Here we have 8 crystals of four elements, and for each one the table lists the density, elastic constant C13 and elastic constant C11, all calculated with MACE-MPA-0 in MACE.

```
crystal	structure	density (g/cm³)	C13 (GPa)	C11 (GPa)
Li4AlAgPd2	R-3m	5.49	26.4	101.23
LaTi2CuO6	P4/mmm	5.50	149.7	332.41
CuHgC2O6	R-3	5.72	63.2	77.94
NbPbAsO6	P312	6.06	48.0	200.17
TiNb3SiC3	P3m1	6.54	161.6	391.94
TiNb2CN2	P-3m1	7.15	219.1	462.73
Zr2AuIrSn2	R3m	9.98	75.2	181.91
TaW2MoN4	P-3m1	14.20	257.9	655.73
```

As a rough rule in this table, a higher elastic constant C13 goes along with a higher elastic constant C11, with some exceptions. Not every pair fits. With 63.2 GPa, CuHgC2O6 has a higher elastic constant C13 than Li4AlAgPd2 (26.4 GPa), and still its elastic constant C11 of 77.94 GPa is lower than that of Li4AlAgPd2, 101.23 GPa.